Each row holds one of 10 films with (110) faces. The columns give the work function and net spin moment per atom, calculated with RPBE in SIESTA 5.4.2. These calculations start from structures relaxed with PBE.

| crystal | crystal structure | film | work function (eV) | net moment per atom (μB) |
|---|---|---|---|---|
| Ti2MnCo(110) | P4/mmm | 8.4 Å | 3.7 | 0.3 |
| FeNi(110) | P4mm | 7.1 Å | 3.9 | 1.7 |
| Fe4Ni3(110) | C2/m | 7.9 Å | 4.1 | 1.8 |
| Fe2CoNi(110) | Pmmm | 8.2 Å | 4.4 | 2.0 |
| Cr3Se4(110) | C2/m | 10.5 Å | 4.8 | 1.4 |
| VPtSi(110) | half-Heusler | 4.1 Å | 4.2 | 0.4 |
| VCo2Si(110) | Heusler | 8.0 Å | 4.3 | 0.3 |
| MnZnPd2(110) | Pmmm | 4.5 Å | 4.2 | 1.1 |
| CrAu4(110) | I4/m | 4.6 Å | 4.7 | 0.8 |
| NiAu2Pd(110) | P4/mmm | 8.3 Å | 4.8 | 0.2 |

Fe2CoNi(110) has the largest net spin moment per atom, with 2.0 μB. NiAu2Pd(110) has the smallest, with 0.2 μB. The net spin moment per atom varies without a clear pattern when the crystals are compared by work function. Split the table by whether the crystals contain iron. The 3 that do have a mean net spin moment per atom of 1.8 μB. The others average 0.6 μB.